## Crystals of two elements: volume per atom and density

Calculations with PBE+D3M(BJ), performed in GPAW, yield the volume per atom and density of the 7 crystals of two elements listed below. Unlike the other columns, the mean atomic mass is obtained from the formula and not from calculation.

```
crystal,volume per atom (Å³),density (g/cm³),mean atomic mass (u)
MgSe (zinc blende),24.8,3.465,52
PdTe (NiAs type),19.6,9.923,117
NaCl (CsCl type),18.1,2.687,29
SiO2 (R32),16.2,2.058,20
WS2 (P6_3/mmc),16.1,8.519,83
TiSe (CsCl type),14.3,7.339,63
TiSi2 (P6/mmm),12.6,4.559,35
```

The highest density in the table belongs to PdTe, with 9.923 g/cm³, and the lowest to SiO2, with 2.058 g/cm³. Crystals with a higher density tend to have a higher mean atomic mass as well.

The tendency does not hold for TiSi2 and MgSe. With a density of 4.559 g/cm³, TiSi2 exceeds MgSe (3.465 g/cm³), but the mean atomic mass of TiSi2, 35 u, is lower than that of MgSe, 52 u. That MgSe is less dense than TiSi2, even with heavier atoms, is explained by the volumes per atom: 24.8 Å³ for MgSe and 12.6 Å³ for TiSi2.